## Electronic permittivity and mean nearest-neighbour distance of crystals that contain hafnium

Listed below are 6 crystals that contain hafnium with their electronic permittivity and mean nearest-neighbour distance, all calculated with PBEsol using the unnamed code.

| crystal | electronic relative permittivity | mean nearest-neighbour distance (Å) |
|---|---|---|
| HfTi3O8 (C222) | 5.977 | 1.9359 |
| Ba3HfTi2O9 (P-3m1) | 5.922 | 2.1532 |
| ZrHf2TiO8 (I-4) | 5.576 | 1.9726 |
| BaHf2PbO6 (Imm2) | 5.386 | 2.1599 |
| KScHf2O6 (I-42m) | 4.864 | 2.1442 |
| Ca2ZrHfO6 (P4/mmm) | 4.608 | 2.2084 |

The values of mean nearest-neighbour distance span from 2.2084 Å for Ca2ZrHfO6 down to 1.9359 Å for HfTi3O8. In general, the electronic permittivity is lower where the mean nearest-neighbour distance is larger. Compared with ZrHf2TiO8, Ba3HfTi2O9 goes against the tendency. Its mean nearest-neighbour distance is larger (2.1532 Å against 1.9726 Å), but its electronic permittivity is higher (5.922 against 5.576).